**Formation energy and mean nearest-neighbour distance across crystals of space group Amm2**

For 13 crystals of space group Amm2 I calculated the formation energy and mean nearest-neighbour distance with MACE-MPA-0, using MACE. The results are in the table below. The mean atomic mass column comes from the chemical formula alone.

| crystal | formation energy (eV/atom) | mean atomic mass (u) | mean nearest-neighbour distance (Å) |
|---|---|---|---|
| RhMo7 | 0.233 | 96.82 | 2.64 |
| Co9Cu | 0.045 | 59.39 | 2.48 |
| Co7Rh | 0.020 | 64.43 | 2.46 |
| Ga3InAs3P | -0.299 | 72.47 | 2.49 |
| Ga3InN4 | -0.334 | 47.50 | 1.98 |
| Ga3InAsP3 | -0.356 | 61.48 | 2.42 |
| Sr4In2PN | -0.599 | 78.14 | 2.85 |
| BaSrRu2O6 | -1.819 | 52.31 | 2.15 |
| NaLiTa2O6 | -2.789 | 48.78 | 2.00 |
| ZrHf2GeO8 | -3.062 | 54.07 | 1.96 |
| NaYZr2O6 | -3.193 | 39.03 | 2.10 |
| SrCaZr2O6 | -3.321 | 40.61 | 2.13 |
| BaSrZr2O6 | -3.367 | 50.34 | 2.24 |

Where the mean atomic mass is higher, the mean nearest-neighbour distance is usually larger too. ZrHf2GeO8 does not fit the trend. Compared with SrCaZr2O6, its mean atomic mass is higher (54.07 u against 40.61 u), while its mean nearest-neighbour distance is smaller (1.96 Å against 2.13 Å). The largest mean nearest-neighbour distance in the table belongs to Sr4In2PN (2.85 Å), the smallest to ZrHf2GeO8 (1.96 Å).